Densities of crystals that contain antimony

To get a feel for how such data can be read, we start from a table of 8 crystals that contain antimony. Their densities were calculated with PBE in SIESTA. The values of mean atomic mass are not outcomes of the calculations but follow from the formula of each crystal.

```
crystal	density (g/cm³)	mean atomic mass (u)
Ca2Li2SbAs (P4mm)	2.66	48
Na2Ca2SbAs (P4mm)	2.72	54
Al2SbAs2P (Imm2)	3.75	59
B3SbP2 (I-4m2)	4.27	36
AlGa3Sb3P (Cm)	4.69	79
Ba2ZnSb2 (Ibam)	5.38	117
InNi2Sb (Heusler)	8.92	88
LaAuSb2 (P4/nmm)	9.00	145
```

As a rule of thumb for this table, a higher density mostly comes with a higher mean atomic mass, even if not every pair of crystals follows it. An exception can be found in B3SbP2 and Na2Ca2SbAs. With 4.27 g/cm³, B3SbP2 has a higher density than Na2Ca2SbAs with 2.72 g/cm³, yet its mean atomic mass (36 u) is lower than the mean atomic mass of Na2Ca2SbAs (54 u). It may seem surprising that Na2Ca2SbAs is less dense than B3SbP2 when its atoms are heavier. The reason is that its volume per atom, 32.85 Å³, is larger than that of B3SbP2, 14.02 Å³. Because density is the mean atomic mass divided by this volume, the larger volume lowers the density.